# Table of maximum gap near the Fermi level and defect formation energy for point defects in crystals that contain scandium

This table covers 7 point defects in crystals that contain scandium. For each, it gives the maximum gap near the Fermi level and defect formation energy. We calculated them with r2SCAN in VASP.

```
crystal     crystal structure                                               defect  max. gap near the Fermi level (eV)  defect formation energy (eV)
LuScSi2O7                  C2            O vacancy (site 3 of 4), cell of 32 atoms                                4.28                          5.91
ScInSi2O7                  C2            O vacancy (site 3 of 4), cell of 32 atoms                                3.60                          5.71
Sc2GaInO6                  Cm           O vacancy (next to 2 Ga), cell of 29 atoms                                2.96                          5.36
Sc4In3N7                 C2/m    In-on-Sc antisite (site 1 of 2), cell of 28 atoms                                2.05                          4.52
Sc3AlN4                  C2/m  N vacancy (next to 1 Al and 5 Sc), cell of 31 atoms                                0.55                          4.10
Sc2GaIn2N5                 Cm                     N interstitial, cell of 31 atoms                                0.77                          2.93
ScGaN2                   P3m1                  Ga-on-Sc antisite, cell of 36 atoms                                2.54                          2.41
```

The defect formation energy and the maximum gap near the Fermi level tend to rise together. A higher defect formation energy usually goes with a larger maximum gap near the Fermi level. The N vacancy in Sc3AlN4 and the Ga-on-Sc antisite in ScGaN2 break the pattern. The defect formation energy is 4.10 eV for the N vacancy in Sc3AlN4 and 2.41 eV for the Ga-on-Sc antisite in ScGaN2. The maximum gap near the Fermi level is 0.55 eV for the N vacancy in Sc3AlN4 and 2.54 eV for the Ga-on-Sc antisite in ScGaN2, so that of the N vacancy in Sc3AlN4 is smaller. In this table, the defect formation energy of the O vacancy in LuScSi2O7 is the highest, at 5.91 eV. That of the Ga-on-Sc antisite in ScGaN2 is the lowest, at 2.41 eV.